**Crystals that contain tin: formation energy and density**

What follows are the calculated formation energy and density of 8 crystals that contain tin. The method was r2SCAN, and the program was VASP 6.6.1. The mean atomic mass is not a computed result. It follows directly from each formula.

| crystal | formation energy (eV/atom) | mean atomic mass (u) | density (g/cm³) |
|---|---|---|---|
| Si3Sn2Pb3 (P3m1) | 0.2500 | 118 | 6.8 |
| GeSn14C (F-43m) | 0.2300 | 109 | 5.7 |
| ZnSnAsP (Cc) | -0.2652 | 72 | 5.0 |
| Zr10AlSi6Sn (P-31m) | -0.7100 | 68 | 6.0 |
| Ag2SnPbO4 (P-6m2) | -0.7644 | 76 | 7.5 |
| Lu3In2Pt3Sn (Amm2) | -1.1166 | 162 | 13.0 |
| AlSn2BiO6 (Fm-3m) | -1.4187 | 57 | 7.5 |
| BaHfSnPbO6 (P4/mmm) | -2.6691 | 74 | 8.7 |

The density spans a range from 5.0 g/cm³ for ZnSnAsP to 13.0 g/cm³ for Lu3In2Pt3Sn. There is a clear tendency here. The density is usually lower when the formation energy is higher. Si3Sn2Pb3 and ZnSnAsP break the pattern. The formation energy of Si3Sn2Pb3, 0.2500 eV/atom, is higher than the -0.2652 eV/atom of ZnSnAsP. Even so, its density is higher: 6.8 g/cm³ against 5.0 g/cm³.